# Computed substitution energy, change in volume per atom and distance to the site's neighbours for arsenic-doped crystals

We calculated the substitution energy, change in volume per atom and distance to the site's neighbours of 16 arsenic-doped crystals. The calculations used PET-OMat-S and were run in UPET 0.3.1.

```
crystal,crystal structure,defect,substitution energy (eV),change in volume (%),mean distance to neighbours (Å)
ZrTiSi2Ge2,C2,"As-doped, cell of 36 atoms",-0.30,0.51,3.0036
Al3In3Sb4P2,P3m1,"As-doped, cell of 36 atoms",-0.09,0.61,2.7025
Ge,diamond,"As-doped, cell of 54 atoms",0.11,0.26,2.5516
ScAuSn,half-Heusler,"As-doped, cell of 24 atoms",0.47,-0.77,2.8353
NaPt2Se3,P6_3mc,"As-doped, cell of 24 atoms",0.79,-0.65,2.4765
MnNiP,P-62m,"As-doped, cell of 27 atoms",0.97,1.82,2.4724
Pt2MoSi3,Pmc2_1,"As-doped, cell of 24 atoms",1.00,1.00,2.6602
Cd5Te4Se,R3m,"As-doped, cell of 40 atoms",1.11,-0.86,2.6072
Ga2TeSe2,I4_1md,"As-doped, cell of 30 atoms",1.23,-0.58,2.4627
CdHg2Se2S,Cmc2_1,"As-doped, cell of 36 atoms",1.29,0.75,2.5872
Al4Te2SeS,Pm,"As-doped, cell of 32 atoms",1.60,1.26,2.4318
CdSe,wurtzite,"As-doped, cell of 36 atoms",1.61,0.21,2.5923
Zn2SeS,R3m,"As-doped, cell of 28 atoms",1.91,1.41,2.4048
GeSiC2,P-4m2,"As-doped, cell of 32 atoms",2.56,4.66,2.2261
SiC,zinc blende,"As-doped, cell of 54 atoms",2.94,2.74,2.1960
AlN,rock salt,"As-doped, cell of 54 atoms",8.15,4.31,2.2483
```

As a tendency, the distance to the site's neighbours is smaller in crystals whose substitution energy is higher. As-doped Pt2MoSi3 and As-doped Ge go against this. As-doped Pt2MoSi3 has a higher substitution energy (1.00 eV against 0.11 eV), yet its distance to the site's neighbours is larger (2.6602 Å against 2.5516 Å). The defect energies are for neutral defects. Atoms are exchanged with the pure elements.